Below are band gap and birefringence for 11 crystals that contain aluminium. These are calculated values, obtained with PBEsol in Quantum ESPRESSO 7.5. Before these calculations, all structures had been relaxed with PBE. Mean atomic mass comes from the chemical formula, not from the calculations.

| crystal | structure | mean atomic mass (u) | band gap (eV) | birefringence, extraordinary less ordinary index |
|---|---|---|---|---|
| Al2O3 | R-3 | 20.4 | 5.55 | -0.0435 |
| ScAlN2 | P3m1 | 25.0 | 3.07 | -0.0041 |
| Al3AsP2 | P3m1 | 36.3 | 1.25 | -0.0017 |
| AlP | zinc blende | 29.0 | 1.49 | 0.0000 |
| AlN | zinc blende | 20.5 | 3.17 | 0.0000 |
| AlSb | zinc blende | 74.4 | 1.17 | 0.0000 |
| AlAs | zinc blende | 51.0 | 1.39 | 0.0000 |
| TaAlO4 | I-4m2 | 45.3 | 2.31 | 0.0047 |
| ScAlN2 | P-4m2 | 25.0 | 2.07 | 0.0397 |
| AlN | wurtzite | 20.5 | 3.96 | 0.0534 |
| AlN | P6_3/mmc | 20.5 | 3.19 | 0.1102 |

For AlN (P6_3/mmc) the birefringence is 0.1102, the highest value here. For Al2O3 it is -0.0435, the lowest value. No clear link between the band gap and the birefringence is seen here.